## Ionisation energy, electron affinity and band gap of films that contain sulfur from calculation

For 7 films that contain sulfur I calculated the ionisation energy, electron affinity and band gap with PBE, running the calculations in VASP 6.6.1. The results are in the table that follows. The crystal structures used here had already been relaxed with PBEsol.

| crystal | crystal structure | film | ionisation energy (eV) | electron affinity (eV) | band gap (eV) |
|---|---|---|---|---|---|
| Pb4TeSe2S(100) | C2/m | 21.3 Å | 5.1 | 4.5 | 0.600 |
| Ag8SO3(111) | – | 11 Å, S at the surface | 5.1 | 4.5 | 0.653 |
| Sn5Se4S(11-20) | R-3m | 8.4 Å | 4.5 | 3.8 | 0.702 |
| TlBiS2(11-20) | R-3m | 8.2 Å | 4.7 | 3.2 | 1.451 |
| BaS(110) | – | 11 Å, Ba at the surface | 3.7 | 2.1 | 1.611 |
| Ba3Sr2S5(110) | – | 11 Å, Sr at the surface | 4.1 | 2.4 | 1.652 |
| ZnS(110) | zinc blende | 13.3 Å | 6.0 | 3.6 | 2.424 |

A larger band gap usually goes with a smaller electron affinity here. The tendency does not hold for ZnS(110) and BaS(110). The band gap of ZnS(110) is 2.424 eV and that of BaS(110) is 1.611 eV, but the electron affinity of ZnS(110), 3.6 eV, is larger than the 2.1 eV of BaS(110). The band gap ranges from 0.600 eV for Pb4TeSe2S(100) to 2.424 eV for ZnS(110).